Using Quantum ESPRESSO 7.5 with PBE, the net spin moment per atom and formation energy were calculated for 7 crystals of space group P-4m2. The table below shows what came out.

| crystal | net moment per atom (μB) | formation energy (eV/atom) |
|---|---|---|
| MnFeNi3Pt3 | 1.3 | -0.25 |
| Nb3Ga2Fe3C2 | 0.6 | -0.12 |
| Co3Pt3Mo2 | 0.4 | -0.03 |
| TaVO4 | 0.3 | -2.45 |
| HfCoNi | 0.2 | -0.40 |
| RbScCuN2 | 0.1 | -0.41 |
| Mn3IrC | 0.0 | -0.11 |

In this table, the formation energy and the net spin moment per atom do not seem to be related in any clear way. The crystal with the highest formation energy is Co3Pt3Mo2 (-0.03 eV/atom), and the one with the lowest formation energy is TaVO4 (-2.45 eV/atom).

We should add that whether every one of these crystals can be made is not something these calculations reveal. Some of them are only on paper.